### Calculated maximum zone-centre phonon frequency without LO shift, volume per atom and minimum optical phonon frequency of crystals with the Heusler structure

We calculate the maximum zone-centre phonon frequency without LO shift, volume per atom and minimum optical phonon frequency of 12 crystals with the Heusler structure. We use PET-OMAD-S and run the calculations in UPET. The table below shows the results.

<table>
<tr><th>crystal</th><th>max. phonon at Γ, no LO shift (cm⁻¹)</th><th>volume per atom (Å³)</th><th>min. optical phonon at Γ (cm⁻¹)</th></tr>
<tr><td>SrTlHg2</td><td>110.64</td><td>26.58</td><td>59.58</td></tr>
<tr><td>ScInAg2</td><td>201.32</td><td>18.60</td><td>98.50</td></tr>
<tr><td>MgCdAg2</td><td>216.46</td><td>17.82</td><td>92.28</td></tr>
<tr><td>LiAg2Ge</td><td>328.42</td><td>15.59</td><td>90.43</td></tr>
<tr><td>Al2CuAg</td><td>236.45</td><td>14.56</td><td>78.90</td></tr>
<tr><td>TiTaCu2</td><td>235.31</td><td>14.29</td><td>118.69</td></tr>
<tr><td>AlRu2W</td><td>305.96</td><td>13.96</td><td>157.52</td></tr>
<tr><td>LiGa2Ru</td><td>395.64</td><td>13.38</td><td>166.55</td></tr>
<tr><td>TaGaNi2</td><td>197.68</td><td>12.87</td><td>135.69</td></tr>
<tr><td>AlNi2W</td><td>302.72</td><td>12.51</td><td>139.05</td></tr>
<tr><td>LiAlCu2</td><td>430.58</td><td>12.29</td><td>128.88</td></tr>
<tr><td>LiZnCu2</td><td>427.80</td><td>12.06</td><td>130.64</td></tr>
</table>

At the top of the volume per atom scale stands SrTlHg2, with 26.58 Å³. At the bottom stands LiZnCu2, with 12.06 Å³. The table shows a trend. The volume per atom is usually smaller in crystals whose minimum optical phonon frequency is higher. LiAlCu2 has a minimum optical phonon frequency of 128.88 cm⁻¹ and a volume per atom of 12.29 Å³. AlRu2W has a higher minimum optical phonon frequency, 157.52 cm⁻¹. Its volume per atom, 13.96 Å³, is nonetheless larger. This pair goes against the trend.